# Calculated change in volume per atom, distance to the site's neighbours and substitution energy of nickel-doped crystals

The table lists the calculated change in volume per atom, distance to the site's neighbours and substitution energy of 13 nickel-doped crystals, obtained at the PBEsol level with VASP.

\begin{tabular}{lrrrrr}
\hline
crystal & crystal structure & defect & change in volume (\%) & mean distance to neighbours (Å) & substitution energy (eV) \\
\hline
Ru2BiAsO6 & R3 & Ni-doped, cell of 30 atoms & 1.282 & 2.0846 & -0.6 \\
YGa5Co & P4/mmm & Ni-doped, cell of 28 atoms & 0.443 & 2.4600 & 0.1 \\
Co23B6 & Fm-3m & Ni-doped, cell of 29 atoms & 0.069 & 2.3076 & 0.3 \\
MgZn3O4 & Pm & Ni-doped, cell of 32 atoms & -0.270 & 1.9493 & 2.4 \\
Rh & fcc & Ni-doped, cell of 27 atoms & -0.681 & 2.6575 & 0.3 \\
InCuTeS & R3m & Ni-doped, cell of 28 atoms & -0.709 & 2.3619 & 0.0 \\
Pd & fcc & Ni-doped, cell of 27 atoms & -0.914 & 2.7023 & 0.2 \\
SnP & rock salt & Ni-doped, cell of 32 atoms & -1.251 & 2.6123 & 0.4 \\
Al4CuRh & I422 & Ni-doped, cell of 24 atoms & -1.531 & 2.4968 & 0.7 \\
Al2Ga3As2P3 & Cm & Ni-doped, cell of 30 atoms & -1.649 & 2.2330 & 2.0 \\
LiBiCl6 & R-3 & Ni-doped, cell of 32 atoms & -1.918 & 2.3029 & 1.7 \\
Ag2BrCl & P3m1 & Ni-doped, cell of 36 atoms & -1.924 & 2.3141 & 1.1 \\
ZrO2 & P2\_1/c & Ni-doped, cell of 24 atoms & -2.273 & 2.0842 & 10.2 \\
\hline
\end{tabular}

Where the change in volume per atom was larger, the substitution energy was usually lower. Not every pair followed this tendency. Ni-doped MgZn3O4 had the larger change in volume per atom (-0.270 % against -1.251 % for Ni-doped SnP), yet its substitution energy was higher: 2.4 eV against 0.4 eV. The substitution energy ranged from -0.6 eV for Ni-doped Ru2BiAsO6 to 10.2 eV for Ni-doped ZrO2.

Each defect carried no charge, and its energy was counted relative to the pure elements with which atoms were exchanged.